## Films that contain gallium: ionisation energy, electron affinity, surface energy and band gap

PBEsol calculations in Quantum ESPRESSO supply the ionisation energy, electron affinity, surface energy and band gap for the 10 films that contain gallium of this table.

| crystal | crystal structure | film | ionisation energy (eV) | electron affinity (eV) | surface energy (J/m²) | band gap (eV) |
|---|---|---|---|---|---|---|
| Al2Ga2InP5(100) | I-4m2 | 5.9 Å | 5.3 | 5.132 | 0.9 | 0.155 |
| Ga3AsP2(010) | Cm | 5.8 Å | 5.3 | 4.997 | 0.8 | 0.298 |
| GaInN2(010) | Cm | 8.4 Å | 5.5 | 4.754 | 1.5 | 0.782 |
| Ga5As2P3(100) | C2 | 4.4 Å | 4.8 | 4.586 | 1.3 | 0.178 |
| GaAlAs2(11-20) | R3m | 8.0 Å | 5.2 | 4.210 | 0.7 | 0.962 |
| Al2Ga3SbAs4(11-20) | R3m | 8.2 Å | 5.0 | 4.157 | 0.6 | 0.846 |
| AlGaInP3(010) | Imm2 | 4.0 Å | 5.5 | 3.865 | 0.7 | 1.669 |
| GaAlN2(010) | Cm | 7.9 Å | 5.8 | 3.572 | 2.2 | 2.228 |
| GaP(0001) | R-3m | 6.4 Å | 4.9 | 3.026 | 1.0 | 1.905 |
| ScGaN2(11-20) | R3m | 9.9 Å | 4.3 | 2.582 | 1.5 | 1.681 |

The electron affinity ranges from 2.582 eV for ScGaN2(11-20) to 5.132 eV for Al2Ga2InP5(100). The band gap mostly falls as the electron affinity rises across the table. One exception is GaAlN2(010). It has a larger electron affinity than ScGaN2(11-20), 3.572 eV against 2.582 eV, but a larger band gap, 2.228 eV against 1.681 eV.